Calculations with SevenNet-0 in SevenNet were carried out for 19 crystals that contain mercury, and the resulting density and mean nearest-neighbour distance are collected in the table. The mean atomic mass in the table is not a result of the calculations but follows directly from the formula.

```
crystal,density (g/cm³),mean atomic mass (u),mean nearest-neighbour distance (Å)
Mg6HgO7 (I4/mmm),5.07,33,2.10
Cd7HgTe2S6 (P3m1),5.20,90,2.61
Cd3HgS4 (Cm),5.21,83,2.58
MgHg2SeS2 (P3m1),5.83,95,2.57
Cd3Hg3Se2S4 (Cm),6.08,102,2.60
Ag2HgSnTe4 (Pmm2),6.17,131,2.80
HgPb2Te2Se (P3m1),6.35,158,2.94
Hg2Pb2Te2SeS (Pmm2),6.55,148,2.78
MgHg5Se3S3 (P3m1),6.66,113,2.61
HgSn3Te3Se (Amm2),6.68,127,2.94
ZnCd2HgO4 (P3m1),7.14,69,2.15
Hg2TeS (Cm),7.30,140,2.66
Cu2HgSnO4 (I-42m),7.42,64,2.08
Hg5Te3Se2 (C2),7.42,154,2.77
CdHg5Se6 (P1),7.64,132,2.55
ZnHgO2 (P-4m2),8.13,74,2.08
HgTe (P3_221),8.22,164,2.79
HgSnCO (R3m),8.50,87,2.12
HgRu3C (Pm-3m),12.32,103,2.23
```

A higher mean atomic mass mostly goes together with a larger mean nearest-neighbour distance in this table. Exceptions exist, such as Hg5Te3Se2 compared with HgSn3Te3Se. The mean atomic mass of Hg5Te3Se2 (154 u) is higher than that of HgSn3Te3Se (127 u), but its mean nearest-neighbour distance (2.77 Å) is smaller than 2.94 Å.